**Table of work function and surface energy for films with (11-20) faces that contain carbon**

We calculate the work function and surface energy of 11 films with (11-20) faces that contain carbon with PBEsol, using VASP 6.6.1, and collect the results below.

| crystal | crystal structure | film | work function (eV) | surface energy (J/m²) |
|---|---|---|---|---|
| MoC(11-20) | WC type | 4.3 Å | 4.288 | 3.77 |
| TaW2C3(11-20) | P-6m2 | 5.9 Å | 4.474 | 3.73 |
| ZrHfC2(11-20) | R-3m | 9.8 Å | 3.442 | 3.71 |
| TiVCN(11-20) | R3m | 7.4 Å | 3.776 | 3.13 |
| V2PC(11-20) | P6_3/mmc | 4.6 Å | 4.469 | 2.82 |
| VC(11-20) | WC type | 8.4 Å | 3.898 | 2.81 |
| ZrHf2CN(11-20) | R3m | 8.1 Å | 3.402 | 2.79 |
| SiC(11-20) | P3m1 | 9.3 Å | 4.825 | 2.74 |
| HfNbCN(11-20) | P-6m2 | 7.4 Å | 3.182 | 1.85 |
| VInC2(11-20) | R3m | 5.1 Å | 4.078 | 1.75 |
| Si3GeC2(11-20) | P3m1 | 4.9 Å | 4.500 | 1.11 |

MoC(11-20) tops the table in surface energy with 3.77 J/m². Si3GeC2(11-20) sits at the bottom with 1.11 J/m². In this set the work function does not follow the surface energy in any clear way. Similar surface energies, 2.79 J/m² for ZrHf2CN(11-20) and 2.74 J/m² for SiC(11-20), go with distinct work functions, 3.402 eV and 4.825 eV.